**Computed formation energy, minimum direct gap, volume per atom and density for crystals of three elements**

Each row of the table is one of 10 crystals of three elements, and the columns give the formation energy, minimum direct gap, volume per atom and density. These values were obtained by calculation with r2SCAN+SOC in the unnamed plane-wave code.

```
crystal   structure  formation energy (eV/atom)  minimum direct gap (eV)  volume per atom (Å³)  density (g/cm³)
ScCuTe2       I-42d                      -0.751                     1.27                 30.39            4.969
Ca3SiS         P3m1                      -0.952                     1.09                 28.47            2.104
Si5GeC6        P3m1                      -0.234                     3.53                 10.59            3.726
YCuTe2        I-42d                      -0.838                     1.42                 33.16            5.103
Ca3SiTe       P-6m2                      -0.903                     0.66                 30.27            3.027
Mg6Te5Se       C2/m                      -1.044                     1.06                 25.35            4.709
Si5SnN8          Pm                      -0.935                     3.71                 11.30            3.896
ScCuSe2       I-42d                      -1.144                     1.45                 24.21            4.569
GaAlN2       P4/mmm                      -0.785                     2.91                  8.83            5.861
Ti3SnC4       P-43m                      -0.060                     1.70                 13.83            4.657
```

Sort the rows by minimum direct gap and the volume per atom mostly drops as you go, so a larger minimum direct gap usually means a smaller volume per atom. YCuTe2 and Mg6Te5Se run against this tendency. YCuTe2 has the larger minimum direct gap of the two (1.42 eV and 1.06 eV), while its volume per atom is larger (33.16 Å³ and 25.35 Å³). The 4 crystals that contain tellurium have a mean minimum direct gap of 1.10 eV. For the others the mean is 2.40 eV. The largest minimum direct gap belongs to Si5SnN8 (3.71 eV), the smallest to Ca3SiTe (0.66 eV).